Consider the following 8 crystals of space group I-42m. Their lattice parameter a and maximum zone-centre phonon frequency without LO shift were calculated using SIESTA 5.4.2 at the LDA level, and the results are given in the table.

```
crystal,a (Å),"max. phonon at Γ, no LO shift (cm⁻¹)"
CdAu2SiTe4,6.245,339
Au2HgSiTe4,6.227,337
Ag2HgSiTe4,6.173,353
Zn2GaAgTe4,6.109,220
Cu2HgSiTe4,6.103,356
Cu3SbTe4,6.025,204
CdAu2GeSe4,5.902,254
MgCu2SiS4,5.359,513
```

No crystal in the table exceeds the maximum zone-centre phonon frequency without LO shift of MgCu2SiS4, which is 513 cm⁻¹, and none falls below that of Cu3SbTe4, which is 204 cm⁻¹. Knowing the maximum zone-centre phonon frequency without LO shift of a crystal in this table tells us little about its lattice parameter a. Taking the 5 crystals that contain silicon on their own, we find a mean maximum zone-centre phonon frequency without LO shift of 380 cm⁻¹. For the remainder the mean is 226 cm⁻¹. Consider the crystals that differ only in one element taken from the same group: Cu2HgSiTe4 356 cm⁻¹, Ag2HgSiTe4 353 cm⁻¹, Au2HgSiTe4 337 cm⁻¹. The maximum zone-centre phonon frequency without LO shift drops at each step down the group.